The table lists minimum direct gap and mean nearest-neighbour distance for 14 films that contain selenium. We compute every value with r2SCAN, running VASP.

```
crystal            crystal structure    film  minimum direct gap (eV)  mean nearest-neighbour distance (Å)
MgPbSeS(11-20)                 P-6m2   3.9 Å                      2.4                                2.619
CaSe(110)                  rock salt   6.2 Å                      1.6                                2.921
Ge2TeSe(11-20)                   R3m   8.2 Å                      1.2                                2.626
SnSeS(110)                      Imma  10.6 Å                      0.9                                2.571
Ge6TeSe5(010)                     Cm  11.9 Å                      1.2                                2.528
Cd3TeSeS(100)                   Imm2   4.4 Å                      2.0                                2.559
InCuSe2(110)                   I-42d   8.1 Å                      0.9                                2.417
Cs2SeBr6(111)                  Fm-3m   6.2 Å                      2.5                                2.848
MgSe(110)                zinc blende  12.6 Å                      3.4                                2.528
ZrSe2(100)                    Pca2_1   6.7 Å                      1.2                                2.552
SrMgSe2(110)                  P4/mmm  11.8 Å                      1.7                                2.802
Sn2Pb3Se4S(11-20)                R3m   8.5 Å                      1.3                                2.768
CdSe(110)                zinc blende   8.6 Å                      1.8                                2.605
Cd5Se2S3(100)                  I-4m2   6.3 Å                      1.9                                2.531
```

Mean nearest-neighbour distance goes up and down with no clear relation to minimum direct gap in these crystals. The mean nearest-neighbour distance runs from 2.417 Å for InCuSe2(110) up to 2.921 Å for CaSe(110).